## Table of minimum direct gap, mean nearest-neighbour distance and effective hole mass for crystals of space group R-3m that contain oxygen

Table 1 lists the minimum direct gap, mean nearest-neighbour distance and effective hole mass of 8 crystals of space group R-3m that contain oxygen. I calculated all values with PBEsol in VASP.

```
crystal     minimum direct gap (eV)  mean nearest-neighbour distance (Å)  hole mass (mₑ)
KCu3O2                          1.5                               1.9467            3.29
Ra2SrP2O8                       5.4                               1.7936            2.39
ScAl3Cd2O8                      2.5                               1.9775            1.17
AgAu3O2                         1.1                               2.0654            0.30
LiBiO2                          1.4                               2.3548            1.14
LaSiO                           0.8                               2.3935            1.40
BaCdC2O6                        2.7                               1.5553            1.91
ScIn3Cd2O8                      1.5                               2.1569            1.30
```

I observe a general tendency for the minimum direct gap to be smaller in crystals whose mean nearest-neighbour distance is larger, with some exceptions. An exception is Ra2SrP2O8: its mean nearest-neighbour distance of 1.7936 Å is larger than that of BaCdC2O6 (1.5553 Å), but its minimum direct gap is larger, 5.4 eV compared with 2.7 eV.